### Band gap, density and volume per atom of crystals of two elements

Here we look at 12 crystals of two elements. Their band gap, density and volume per atom were calculated with PBE+D4, using VASP, and are given in the table. The mean atomic mass column is simply worked out from each formula.

| crystal | mean atomic mass (u) | band gap (eV) | density (g/cm³) | volume per atom (Å³) |
|---|---|---|---|---|
| TlCl (CsCl type) | 119.91 | 2.29 | 6.46 | 30.81 |
| CuI (zinc blende) | 95.22 | 1.27 | 5.93 | 26.64 |
| InAs (zinc blende) | 94.87 | 0.00 | 5.52 | 28.53 |
| ZnSe (zinc blende) | 72.18 | 1.29 | 5.27 | 22.76 |
| SnS (Pnma) | 75.38 | 0.86 | 5.26 | 23.78 |
| InP (zinc blende) | 72.90 | 0.63 | 4.74 | 25.55 |
| TiSi2 (Immm) | 34.68 | 0.00 | 4.18 | 13.76 |
| BN (zinc blende) | 12.41 | 4.47 | 3.52 | 5.86 |
| Ca3Lu (Cu3Au type) | 73.80 | 0.00 | 3.24 | 37.85 |
| MgO (zinc blende) | 20.15 | 3.58 | 2.79 | 12.02 |
| BeS (zinc blende) | 20.54 | 3.08 | 2.42 | 14.06 |
| BN (P6_3/mmc) | 12.41 | 4.24 | 2.33 | 8.84 |

When we compare the volume per atom with the band gap, we see that a larger volume per atom usually comes with a smaller band gap. TlCl and TiSi2 depart from this pattern. The volume per atom is larger for TlCl (30.81 Å³) than for TiSi2 (13.76 Å³), yet the band gap of TlCl, at 2.29 eV, is larger than the 0.00 eV found for TiSi2.